# Calculated substitution energy, change in volume per atom and distance to the site's neighbours for point defects in crystals that contain silicon

The table below lists the substitution energy, change in volume per atom and distance to the site's neighbours of 11 point defects in crystals that contain silicon, all calculated with SevenNet-l3i5 in SevenNet.

\begin{tabular}{lrrrrr}
\hline
crystal & crystal structure & defect & substitution energy (eV) & change in volume (\%) & mean distance to neighbours (Å) \\
\hline
SiN2 & Pa-3 & Sn-doped, cell of 48 atoms & 4.252 & 2.363 & 2.1048 \\
CrSi2 & P6\_222 & Re-doped, cell of 27 atoms & 0.385 & 1.678 & 2.5583 \\
VSiC2 & P3m1 & Ga-doped, cell of 36 atoms & 1.195 & 1.067 & 2.0264 \\
Si & diamond & As-doped, cell of 32 atoms & 0.539 & 0.422 & 2.4697 \\
SiGeO4 & C222\_1 & N-doped, cell of 24 atoms & 4.992 & 0.415 & 1.7901 \\
Pd4Pt2Si3 & Amm2 & Zn-doped, cell of 36 atoms & 1.091 & 0.356 & 2.5771 \\
WSiGe & C2/m & As-doped, cell of 36 atoms & 0.601 & 0.072 & 2.7176 \\
Si3N4 & P6\_3/m & O-doped, cell of 42 atoms & -1.604 & 0.042 & 1.8134 \\
TiSiC2 & P3m1 & N-doped, −1.5\% biaxial strain in the (0001) plane, cell of 32 atoms & -3.348 & -0.175 & 1.9661 \\
HfSi2 & Fddd & Ta-doped, cell of 36 atoms & 0.114 & -0.918 & 2.9197 \\
CuAgHgSiSe4 & I-4 & Zn-doped, cell of 32 atoms & -0.660 & -1.675 & 2.5861 \\
\hline
\end{tabular}

The substitution energy is highest for N-doped SiGeO4 (4.992 eV) and lowest for N-doped TiSiC2 (-3.348 eV). The substitution energy tends to follow the change in volume per atom, being higher for most crystals whose change in volume per atom is larger. Re-doped CrSi2 and N-doped SiGeO4 go against this tendency: with a change in volume per atom of 1.678 %, Re-doped CrSi2 exceeds N-doped SiGeO4 (0.415 %) in this respect, yet its substitution energy, 0.385 eV, is lower than that of N-doped SiGeO4, 4.992 eV.

All defects are taken as neutral, with energies referred to atoms exchanged with the pure elements.